**Computed density of states near the Fermi level and work function across films with (001) faces**

This page gives calculated density of states near the Fermi level and work function for 9 films with (001) faces. The calculations were done in GPAW 26.7.0 at the revPBE level. The crystal structures had been relaxed with PBE before these calculations.

<table>
<tr><th>crystal</th><th>crystal structure</th><th>film</th><th>DOS within 0.2 eV of the Fermi level (states/eV per atom)</th><th>work function (eV)</th></tr>
<tr><td>TiGe2(001)</td><td>Fddd</td><td>6.6 Å</td><td>1.04</td><td>3.854</td></tr>
<tr><td>FeCoNi(001)</td><td>–</td><td>12 Å, Fe at the surface</td><td>0.90</td><td>4.866</td></tr>
<tr><td>MnB(001)</td><td>Pnma</td><td>8.2 Å</td><td>0.63</td><td>4.684</td></tr>
<tr><td>HfSi(001)</td><td>Pnma</td><td>10.5 Å</td><td>0.61</td><td>3.927</td></tr>
<tr><td>MoO2(001)</td><td>P4_2/mnm</td><td>8.0 Å</td><td>0.59</td><td>3.901</td></tr>
<tr><td>AuSn4(001)</td><td>–</td><td>10 Å, Sn at the surface</td><td>0.47</td><td>4.206</td></tr>
<tr><td>GaW4S8(001)</td><td>F-43m</td><td>14.7 Å</td><td>0.44</td><td>4.588</td></tr>
<tr><td>YBi(001)</td><td>rock salt</td><td>15.8 Å</td><td>0.14</td><td>3.853</td></tr>
<tr><td>YSb(001)</td><td>rock salt</td><td>12.4 Å</td><td>0.12</td><td>3.999</td></tr>
</table>

TiGe2(001) comes out with the highest density of states near the Fermi level, at 1.04 states/eV per atom, while YSb(001) has the lowest density of states near the Fermi level, at 0.12 states/eV per atom. The density of states near the Fermi level and the work function show no obvious trend against each other in this set.